# Calculated c-axis Drude plasma energy, density, c-axis product of resistivity and mean free path and volume per atom for crystals of space group P4/nmm

What follows is a table of 8 crystals of space group P4/nmm. The c-axis Drude plasma energy, density, c-axis product of resistivity and mean free path and volume per atom in it were calculated at the PBEsol level with the unnamed code.

<table>
<tr><th>crystal</th><th>c-axis Drude plasma energy (eV)</th><th>density (g/cm³)</th><th>c-axis product of resistivity and mean free path (×10⁻¹⁶ Ω m²)</th><th>volume per atom (Å³)</th></tr>
<tr><td>ZrTaSi</td><td>2.8</td><td>9.36</td><td>28.52</td><td>17.8</td></tr>
<tr><td>HfTiGe</td><td>2.6</td><td>9.31</td><td>27.11</td><td>17.8</td></tr>
<tr><td>TiCuMo</td><td>3.9</td><td>8.09</td><td>15.13</td><td>14.2</td></tr>
<tr><td>ZrTaN</td><td>4.3</td><td>11.18</td><td>16.32</td><td>14.2</td></tr>
<tr><td>HfTaSi</td><td>2.8</td><td>12.33</td><td>30.12</td><td>17.4</td></tr>
<tr><td>GaAu</td><td>6.7</td><td>13.01</td><td>11.91</td><td>17.0</td></tr>
<tr><td>NaMgGe</td><td>1.9</td><td>2.84</td><td>59.18</td><td>23.3</td></tr>
<tr><td>TiTaSi</td><td>2.8</td><td>8.77</td><td>22.32</td><td>16.2</td></tr>
</table>

If you sort by c-axis Drude plasma energy, GaAu comes out on top with 6.7 eV and NaMgGe at the bottom with 1.9 eV. On the whole, c-axis product of resistivity and mean free path and c-axis Drude plasma energy move in opposite directions here. Where the c-axis product of resistivity and mean free path is larger, the c-axis Drude plasma energy is usually lower. Compare HfTaSi with HfTiGe. Although HfTaSi has the larger c-axis product of resistivity and mean free path, 30.12 ×10⁻¹⁶ Ω m² against 27.11 ×10⁻¹⁶ Ω m², its c-axis Drude plasma energy of 2.8 eV is higher than that of HfTiGe, 2.6 eV.